# Band gaps for a set of crystals that contain beryllium

Below are 7 crystals that contain beryllium with their band gaps. The values come from HSE06 calculations run in the unnamed code. The crystal structures were relaxed beforehand with r2SCAN. The mean atomic mass is not a calculated result. It follows from the chemical formula.

| crystal | band gap (eV) | mean atomic mass (u) |
|---|---|---|
| BeCu3S4 (P-43m) | 0.00 | 41.0 |
| BeCuS2 (P-4m2) | 0.00 | 34.2 |
| Be2AlCuS4 (I-42m) | 3.43 | 29.6 |
| Be3CdO4 (I-42m) | 4.73 | 25.4 |
| BeS (zinc blende) | 4.08 | 20.5 |
| Be3CoO4 (I-42m) | 4.20 | 18.7 |
| CaBe3O4 (I-42m) | 6.77 | 16.4 |

Taken as a group, the 3 crystals that contain copper have a mean band gap of 1.14 eV. The remaining crystals have a mean of 4.95 eV. In most pairs of crystals, the one with the larger band gap has the lower mean atomic mass. Not every crystal fits. Be3CdO4 has the larger band gap (4.73 eV, against 4.08 eV for BeS) but the higher mean atomic mass (25.4 u, against 20.5 u).